**Results for crystals of space group R-3m: longitudinal speed of sound and Grüneisen parameter**

The table lists the longitudinal speed of sound and Grüneisen parameter of 15 crystals of space group R-3m. I calculated all values with PET-OMAD-S in UPET 0.3.1.

| crystal | longitudinal speed of sound (km/s) | Grüneisen parameter at 300 K |
|---|---|---|
| LiBiSe2 | 3.192 | 1.6 |
| LiGaO2 | 6.731 | 1.5 |
| MgCdSe2 | 4.392 | 1.9 |
| Ta2AlB6 | 6.957 | 1.7 |
| RbLuSe2 | 3.420 | 1.3 |
| ZrTa2B6 | 7.111 | 1.7 |
| YSc2InN4 | 7.452 | 2.0 |
| LiYSe2 | 4.083 | 2.2 |
| Cu | 4.889 | 2.1 |
| TaAl2B6 | 7.966 | 1.6 |
| Ca2AsI | 3.766 | 1.6 |
| Mg2HfB6 | 8.350 | 1.5 |
| Rh | 6.236 | 2.3 |
| Sr2IN | 3.950 | 1.3 |
| Nb2MoB6 | 8.271 | 2.2 |

A pair with almost equal longitudinal speed of sound is Mg2HfB6 and Nb2MoB6, at 8.350 km/s and 8.271 km/s. Their Grüneisen parameter differs clearly, at 1.5 and 2.2. Across the table, the longitudinal speed of sound and the Grüneisen parameter vary without a clear pattern between them.